**Substitution energy and distance to the site's neighbours across copper-doped crystals**

The table below lists the substitution energy and distance to the site's neighbours of 10 copper-doped crystals, all calculated with r2SCAN in VASP 6.6.1.

\begin{tabular}{lrrrr}
\hline
crystal & crystal structure & defect & substitution energy (eV) & mean distance to neighbours (Å) \\
\hline
Ca2Br3Cl & Pm & Cu-doped, cell of 24 atoms & 6.36 & 2.6232 \\
MgO & rock salt & Cu-doped, cell of 32 atoms & 5.23 & 2.1245 \\
ZnHgS2 & R3m & Cu-doped, cell of 28 atoms & 1.81 & 2.3265 \\
Pd2Si & antifluorite & Cu-doped, cell of 24 atoms & 1.24 & 2.4556 \\
MgHgTeSe & R3m & Cu-doped, cell of 28 atoms & 0.84 & 2.4929 \\
PdSe2 & Pa-3 & Cu-doped, cell of 24 atoms & 0.39 & 2.6106 \\
ScNi2 & cubic Laves & Cu-doped, cell of 24 atoms & 0.39 & 2.4335 \\
Pd & fcc & Cu-doped, cell of 27 atoms & -0.30 & 2.7302 \\
NiSi2 & fluorite & Cu-doped, cell of 48 atoms & -0.63 & 2.4552 \\
PtO & P4\_2/mmc & Cu-doped, cell of 32 atoms & -1.35 & 2.0339 \\
\hline
\end{tabular}

The distance to the site's neighbours is largest for Cu-doped Pd (2.7302 Å) and smallest for Cu-doped PtO (2.0339 Å). In this table there is no clear relation between distance to the site's neighbours and substitution energy. The 3 crystals that contain palladium have a mean distance to the site's neighbours of 2.5988 Å, against 2.3557 Å for the others. Cu-doped Ca2Br3Cl and Cu-doped PdSe2 have almost the same distance to the site's neighbours (2.6232 Å and 2.6106 Å), yet their values of substitution energy differ clearly: 6.36 eV against 0.39 eV.

The energies listed are for neutral defects, referenced to the pure elements for the atoms added or removed.